The numbers in this table are calculated, not measured: net spin moment per atom and band gap for 15 crystals that contain gadolinium, from HSE06 runs in VASP. The structures used here were relaxed with PBEsol first. The mean atomic mass is not a calculated result. It follows directly from the formula.

| crystal | mean atomic mass (u) | net moment per atom (μB) | band gap (eV) |
|---|---|---|---|
| GdPtBi (half-Heusler) | 187.10 | 2.34 | 0.00 |
| GdYPt2Bi2 (R3m) | 175.71 | 1.17 | 0.00 |
| KGdTe2 (R-3m) | 112.89 | 1.75 | 1.66 |
| GdZn (CsCl type) | 111.31 | 3.87 | 0.00 |
| Gd4BiSbS4 (P4/mmm) | 108.80 | 2.79 | 0.00 |
| Gd4BiSbC4 (P4/mmm) | 100.78 | 2.75 | 0.00 |
| Gd2Se2O (Pnma) | 97.69 | 2.80 | 2.31 |
| Gd2TeO2 (I4/mmm) | 94.82 | 2.80 | 1.80 |
| GdN (zinc blende) | 85.63 | 3.50 | 2.60 |
| GdN (rock salt) | 85.63 | 3.50 | 0.00 |
| GdLuO3 (P-3m1) | 76.04 | 1.40 | 5.66 |
| GdInO3 (P3m1) | 64.01 | 1.40 | 3.21 |
| GdYCuO4 (Cmcm) | 53.39 | 0.99 | 0.00 |
| Gd2AlGaO6 (R3) | 50.72 | 1.40 | 5.68 |
| GdCN2F (Cmcm) | 43.25 | 1.40 | 3.86 |

- In most cases the crystal with the higher mean atomic mass has the smaller band gap.
- Compare Gd2Se2O with GdYCuO4: mean atomic mass is 97.69 u and 53.39 u, band gap is 2.31 eV and 0.00 eV. So Gd2Se2O has the higher mean atomic mass but the larger band gap.
- On average, the band gap is 0.00 eV for the 4 crystals that contain bismuth and 2.43 eV for the others.